The table lists the Drude plasma energy, product of resistivity and mean free path and electron–phonon coupling constant of 9 crystals of three elements, calculated with r2SCAN in the unnamed plane-wave code.

```json
[
  {"crystal": "Al3RhIr2", "structure": "P4/mmm", "Drude plasma energy (eV)": 4.28, "resistivity × mean free path (×10⁻¹⁶ Ω m²)": 21.802, "electron–phonon coupling λ": 0.14},
  {"crystal": "Al4CuMo", "structure": "I4/mmm", "Drude plasma energy (eV)": 4.38, "resistivity × mean free path (×10⁻¹⁶ Ω m²)": 24.141, "electron–phonon coupling λ": 0.17},
  {"crystal": "Al4CuW", "structure": "I4/mmm", "Drude plasma energy (eV)": 4.52, "resistivity × mean free path (×10⁻¹⁶ Ω m²)": 24.315, "electron–phonon coupling λ": 0.17},
  {"crystal": "TiVAs", "structure": "P4/nmm", "Drude plasma energy (eV)": 2.94, "resistivity × mean free path (×10⁻¹⁶ Ω m²)": 19.828, "electron–phonon coupling λ": 0.43},
  {"crystal": "Ti3CN2", "structure": "P-3m1", "Drude plasma energy (eV)": 6.56, "resistivity × mean free path (×10⁻¹⁶ Ω m²)": 7.788, "electron–phonon coupling λ": 0.61},
  {"crystal": "ZrTi2O", "structure": "Cmmm", "Drude plasma energy (eV)": 3.64, "resistivity × mean free path (×10⁻¹⁶ Ω m²)": 14.884, "electron–phonon coupling λ": 0.34},
  {"crystal": "TiVN", "structure": "P4/nmm", "Drude plasma energy (eV)": 4.83, "resistivity × mean free path (×10⁻¹⁶ Ω m²)": 11.064, "electron–phonon coupling λ": 0.34},
  {"crystal": "ScPd2Sn", "structure": "Heusler", "Drude plasma energy (eV)": 4.52, "resistivity × mean free path (×10⁻¹⁶ Ω m²)": 14.020, "electron–phonon coupling λ": 0.79},
  {"crystal": "ZrTi2C", "structure": "Cmmm", "Drude plasma energy (eV)": 3.88, "resistivity × mean free path (×10⁻¹⁶ Ω m²)": 11.983, "electron–phonon coupling λ": 0.40}
]
```

Of all entries, ScPd2Sn has the largest electron–phonon coupling constant (0.79) and Al3RhIr2 the smallest electron–phonon coupling constant (0.14). Crystals with a larger product of resistivity and mean free path mostly have a smaller electron–phonon coupling constant. The tendency does not hold for TiVAs and TiVN. Although TiVAs has a larger product of resistivity and mean free path (19.828 ×10⁻¹⁶ Ω m² against 11.064 ×10⁻¹⁶ Ω m²), its electron–phonon coupling constant of 0.43 is larger than the 0.34 of TiVN. The mean electron–phonon coupling constant is 0.16 among the 3 crystals that contain aluminium and 0.48 among the rest.